## Crystals of space group Fd-3m: net spin moments per atom

We calculated the net spin moments per atom for 6 crystals of space group Fd-3m using PBE in CP2K, and the results are gathered in the table. Be aware that the structures were not relaxed with the same method. The relaxation was done earlier with PBEsol. Keep in mind that the mean atomic mass is simply worked out from the formula and is not an output of the calculations.

| crystal | mean atomic mass (u) | net moment per atom (μB) |
|---|---|---|
| CoRh | 80.9 | 1.2 |
| Ta2Mn2O7 | 53.1 | 0.9 |
| Fe3O4 | 33.1 | 0.6 |
| Co3O4 | 34.4 | 0.4 |
| Hg2Re2O7 | 80.5 | 0.1 |
| Cd2Re2O7 | 64.5 | 0.1 |

CoRh and Hg2Re2O7 are almost equal in mean atomic mass, at 80.9 u and 80.5 u. In net spin moment per atom they are clearly apart, at 1.2 μB and 0.1 μB. Within this table, the mean atomic mass and the net spin moment per atom look unrelated.